### Calculated density, transverse speed of sound and volume per atom for crystals of space group Pm

In the following table, 8 crystals of space group Pm are compared by their density, transverse speed of sound and volume per atom. These values come from calculations with PET-MAD-S 1.6 in UPET.

```
crystal,density (g/cm³),transverse speed of sound (km/s),volume per atom (Å³)
Zr2SbAs3S12,2.932,1.49,28.744
In2AsP,5.154,2.28,27.028
AlGa5As3P3,4.455,3.14,21.534
Ca4Cl5F3,2.787,2.17,19.592
GaIn3Tl4C6,8.696,1.99,17.782
Si4GeSnC2,4.202,3.99,16.189
Zr5HfN4,7.818,3.48,14.669
Si4GeSnPbC5,5.651,4.08,13.981
```

On the whole, the volume per atom tends to be smaller where the transverse speed of sound is higher. An exception is In2AsP: its transverse speed of sound is higher than that of GaIn3Tl4C6 (2.28 km/s against 1.99 km/s), yet its volume per atom is larger (27.028 Å³ against 17.782 Å³). A mean transverse speed of sound of 3.35 km/s is found for the 3 crystals that contain carbon, while the other crystals have a mean of 2.51 km/s. Of the crystals in the table, Si4GeSnPbC5 has the highest transverse speed of sound, at 4.08 km/s, and Zr2SbAs3S12 has the lowest transverse speed of sound, at 1.49 km/s.